For 12 films with (11-20) faces, the table gives the band gap and mean nearest-neighbour distance as PBE calculations in VASP 6.6.1 yield them.

```
crystal,crystal structure,film,band gap (eV),mean nearest-neighbour distance (Å)
Pb3TeSeS(11-20),P3m1,8.9 Å,1.223,2.8576
LiCuCl2(11-20),P3m1,7.8 Å,2.408,2.2828
CoAgAs2(11-20),P-3m1,7.6 Å,0.000,2.4036
CoCu(11-20),WC type,6.2 Å,0.000,2.3918
TaNb3N4(11-20),P-6m2,7.4 Å,0.000,2.1018
Hg2TeSe(11-20),P3m1,9.1 Å,0.729,2.6990
CuCl(11-20),wurtzite,7.6 Å,1.444,2.2670
TiCu(11-20),WC type,8.1 Å,0.000,2.4802
GaAuTe2(11-20),R3m,9.1 Å,0.730,2.6489
Zn2SeS(11-20),P3m1,7.9 Å,2.328,2.3361
VMoN2(11-20),P-6m2,8.5 Å,0.000,2.0415
InAuSn(11-20),P3m1,9.4 Å,0.000,2.8134
```

Knowing the band gap of a crystal here tells little about its mean nearest-neighbour distance. Pb3TeSeS(11-20) has the largest mean nearest-neighbour distance in the table, 2.8576 Å, and VMoN2(11-20) the smallest, 2.0415 Å.